### Crystals of space group C2/m, computed effective electron mass and effective hole mass

The table holds calculated effective electron mass and effective hole mass of 7 crystals of space group C2/m. Method: r2SCAN. Program: VASP. The crystal structures were relaxed beforehand with r2SCAN+D3(BJ), a different method.

```
crystal	electron mass (mₑ)	hole mass (mₑ)
AsPTe3	0.133	0.1
HfSn2S6	0.767	0.8
ZrMo2O8	1.006	2.2
TiSn2S6	1.128	0.7
WMoTeSe3	0.564	1.1
Bi2Sb4Te3Se6	0.130	0.3
GaSe	0.296	0.3
```

TiSn2S6 has the largest effective electron mass in the table, 1.128 mₑ. The smallest effective electron mass belongs to Bi2Sb4Te3Se6, with 0.130 mₑ. Crystals with a larger effective hole mass mostly have a larger effective electron mass as well.

WMoTeSe3 does not follow this. Its effective hole mass is larger than that of TiSn2S6, 1.1 mₑ against 0.7 mₑ. Yet its effective electron mass is smaller: 0.564 mₑ against 1.128 mₑ. The crystals that contain tellurium number 3. Their effective electron mass is 0.276 mₑ on average, against 0.799 mₑ for the others.